The table lists 16 films that contain tantalum. For each, it gives the mean nearest-neighbour distance and surface energy. All values were calculated with MACE-MPA-0 in MACE.

```
crystal           crystal structure    film  mean nearest-neighbour distance (Å)  surface energy (J/m²)
TiTaO4(010)                    Cmmm  13.6 Å                               1.9775                    0.4
Na2TaNbO6(11-20)                R-3  11.1 Å                               1.9836                    0.9
TaSnS2(11-20)              P6_3/mmc   8.2 Å                               2.5159                    1.0
Sc2Ta2GaAs(110)                F222   4.5 Å                               2.6780                    1.3
TaN(10-10)                    P-62m   7.4 Å                               2.0679                    1.8
TaNi2(110)                   I4/mmm   4.5 Å                               2.4605                    1.9
TaAl5Rh4(110)                P4/mmm   8.3 Å                               2.5607                    1.9
TaNbAsP(11-20)                 P3m1   6.7 Å                               2.5173                    1.9
TiTaNbC3(110)                  I4mm   8.8 Å                               2.1413                    1.9
TaW2CN2(010)                   Amm2   8.8 Å                               2.1181                    2.2
Ta3As2P(010)                   Imm2  10.2 Å                               2.5382                    2.3
Ta2W2CN3(11-20)                P3m1   4.4 Å                               2.0440                    2.3
Ta5NbN6(10-10)                P-62m  13.5 Å                               2.0351                    2.4
Ta2Ni(101)                   I4/mcm   5.7 Å                               2.5349                    2.4
TaNbN2(11-20)                 P-6m2   7.3 Å                               2.1317                    2.6
TiTaC2(10-10)                  R-3m   3.6 Å                               2.0727                    2.9
```

In this set, the mean nearest-neighbour distance does not follow the surface energy in any clear way. The top value of the mean nearest-neighbour distance belongs to Sc2Ta2GaAs(110): 2.6780 Å. The bottom value belongs to TiTaO4(010): 1.9775 Å.